# Table of computed maximum shift of a host atom and defect formation energy for point defects in crystals that contain germanium

For 19 point defects in crystals that contain germanium, the maximum shift of a host atom and defect formation energy given here were obtained from calculations with PET-OMat-S, performed in UPET 0.3.1.

```
crystal     crystal structure                                                                      defect  max. shift of a host atom (Å)  defect formation energy (eV)
HfGeO4                 I4_1/a                                         Ge-on-Hf antisite, cell of 24 atoms                          0.179                           8.1
Si2Ge                    Imm2                                                Ge vacancy, cell of 29 atoms                          0.496                           3.6
Si5Ge3                   Amm2  Si interstitial, +4.5% biaxial strain in the (001) plane, cell of 33 atoms                          0.081                           3.0
Si3Ge                      Cm                                           Si interstitial, cell of 33 atoms                          2.418                           2.8
W4Si5Ge3                 Amm2                         W vacancy (next to 6 Ge and 4 Si), cell of 23 atoms                          0.072                           2.6
SiGe15                   P3m1                                 Ge vacancy (site 9 of 15), cell of 47 atoms                          0.447                           2.4
Si3Ge4Sn                P-43m                                                Sn vacancy, cell of 31 atoms                          0.413                           2.3
GeC3                    P-4m2                                           Li interstitial, cell of 33 atoms                          0.099                           2.2
SiGe5N8                   I-4                                  N vacancy (next to 3 Ge), cell of 27 atoms                          0.116                           2.1
NiPdGe                 Pmn2_1                           Ge-on-Pd antisite (site 1 of 2), cell of 24 atoms                          0.152                           1.8
Si4Ge3C                    Pm                                  Si vacancy (site 1 of 8), cell of 31 atoms                          0.503                           1.7
SiGe3S8                    C2                                   S vacancy (site 1 of 4), cell of 23 atoms                          0.578                           1.3
Mg2Ge            antifluorite                                           Li interstitial, cell of 25 atoms                          0.089                           0.2
SiGe7                    P3m1                           Si-on-Ge antisite (site 5 of 7), cell of 32 atoms                          0.047                           0.0
Ni8Ge                  I4/mmm                                            H interstitial, cell of 28 atoms                          0.037                          -0.1
Ge2Sn                   P-3m1                          Sn-on-Ge antisite (next to 4 Ge), cell of 24 atoms                          0.144                          -0.2
GeBi2Te4                    –                                  Bi-on-Ge antisite, sheet, cell of 28 atoms                          0.359                          -0.2
BeCdGe2As4                I-4                                           Li interstitial, cell of 33 atoms                          0.105                          -0.4
Si5GeSn2                  R3m                           Si-on-Sn antisite (site 2 of 4), cell of 48 atoms                          0.196                          -0.4
```

The values given here reveal no systematic dependence of the defect formation energy on the maximum shift of a host atom. All defects considered are neutral, with energies given relative to the pure elements as the source and sink of atoms.